Crystals of four elements: density of states near the Fermi level, volume per atom and formation energy

This screening covers 11 crystals of four elements. For each crystal, the density of states near the Fermi level, volume per atom and formation energy were computed at the PBEsol level using VASP.

| crystal | structure | DOS within 0.2 eV of the Fermi level (states/eV per atom) | volume per atom (Å³) | formation energy (eV/atom) |
|---|---|---|---|---|
| Co2PdPt3Si3 | Amm2 | 0.719 | 13.418 | −0.50 |
| ZrHfMoN3 | I4mm | 0.448 | 11.071 | −1.44 |
| Sc2V2CuPt | P4/mmm | 0.937 | 15.953 | −0.12 |
| ZrTi2TaSi4 | Pm | 0.448 | 15.270 | −0.80 |
| FeCoBi2O6 | C2/m | 0.586 | 11.149 | −1.14 |
| BaMgIrO4 | I4mm | 0.522 | 13.128 | −1.67 |
| Ga2In2Sb3As | R3m | 0.032 | 29.969 | −0.12 |
| Al2Co4Si3Ge | Cm | 0.305 | 12.312 | −0.55 |
| ErMnCoSi2 | I-4m2 | 2.382 | 14.605 | −0.69 |
| TaNbSi3C5 | P3m1 | 0.384 | 11.754 | −0.03 |
| NbSi2SnC2 | P3m1 | 0.685 | 14.635 | 0.41 |

Knowing the volume per atom of a crystal in this table does not help predict its density of states near the Fermi level. ErMnCoSi2 and NbSi2SnC2 have nearly the same volume per atom, at 14.605 Å³ and 14.635 Å³. Their densities of states near the Fermi level differ clearly, at 2.382 states/eV per atom and 0.685 states/eV per atom. The density of states near the Fermi level of ErMnCoSi2 is the highest in this set, at 2.382 states/eV per atom. At the other end, Ga2In2Sb3As has a density of states near the Fermi level of 0.032 states/eV per atom.